Listed here are 10 crystals that contain fluorine with their elastic constant C11 and volume per atom, calculated at the PBEsol level using VASP 6.6.1.

```json
[
  {"crystal": "Cs2CrF6 (Fm-3m)", "C11 (GPa)": 23.66, "volume per atom (Å³)": 19.400},
  {"crystal": "BaTiF6 (R-3m)", "C11 (GPa)": 98.56, "volume per atom (Å³)": 14.071},
  {"crystal": "CsAlF4 (I-4m2)", "C11 (GPa)": 29.79, "volume per atom (Å³)": 19.149},
  {"crystal": "BaZnAsF (P4/nmm)", "C11 (GPa)": 115.09, "volume per atom (Å³)": 20.685},
  {"crystal": "LiAgF2 (R-3m)", "C11 (GPa)": 96.40, "volume per atom (Å³)": 11.720},
  {"crystal": "BaSrNF (R3m)", "C11 (GPa)": 109.29, "volume per atom (Å³)": 20.587},
  {"crystal": "ZrHfN2F2 (P-4m2)", "C11 (GPa)": 328.13, "volume per atom (Å³)": 11.234},
  {"crystal": "KYF4 (R-3m)", "C11 (GPa)": 110.29, "volume per atom (Å³)": 15.665},
  {"crystal": "K2AlF5 (P4/mmm)", "C11 (GPa)": 50.95, "volume per atom (Å³)": 16.131},
  {"crystal": "HfTeF2 (P4/mmm)", "C11 (GPa)": 231.00, "volume per atom (Å³)": 23.043}
]
```

HfTeF2 has the largest volume per atom in the table, at 23.043 Å³, while ZrHfN2F2 has the smallest, at 11.234 Å³. The volume per atom does not follow the elastic constant C11 in any evident way here. BaSrNF and KYF4 have nearly the same elastic constant C11 (109.29 GPa and 110.29 GPa), yet their volumes per atom differ clearly: 20.587 Å³ against 15.665 Å³.